VASP was used to calculate the density, volume per atom and formation energy of 10 crystals of space group C2/m with LDA, and the results were entered in the table. The column of mean atomic masses was obtained from the formulas, not from the calculations.

| crystal | density (g/cm³) | mean atomic mass (u) | volume per atom (Å³) | formation energy (eV/atom) |
|---|---|---|---|---|
| Ir5Ru | 21.3 | 177 | 13.83 | -0.019 |
| Nb2W2Mo | 13.5 | 130 | 15.98 | -0.072 |
| HfCoNiSi2 | 9.1 | 70 | 12.83 | -0.840 |
| Ti4ZnPt | 8.3 | 75 | 15.08 | -0.448 |
| Hf3NbSe8 | 7.7 | 105 | 22.79 | -1.056 |
| Sn4Te2SeS | 6.4 | 105 | 27.24 | -0.365 |
| MgSn2O4 | 6.0 | 47 | 12.97 | -2.055 |
| Li3Cu2SbO6 | 5.4 | 30 | 9.32 | -1.670 |
| CoNiSi4 | 5.1 | 38 | 12.45 | -0.580 |
| CsRb4 | 2.0 | 95 | 80.83 | -0.010 |

- No crystal in the table exceeded CsRb4 in volume per atom, which came to 80.83 Å³, and none fell below Li3Cu2SbO6, at 9.32 Å³.
- The crystals with the higher mean atomic mass generally also had the larger volume per atom.
- The tendency did not hold for Ir5Ru and CsRb4. With a higher mean atomic mass (177 u against 95 u), Ir5Ru nevertheless had the smaller volume per atom of the two (13.83 Å³ against 80.83 Å³).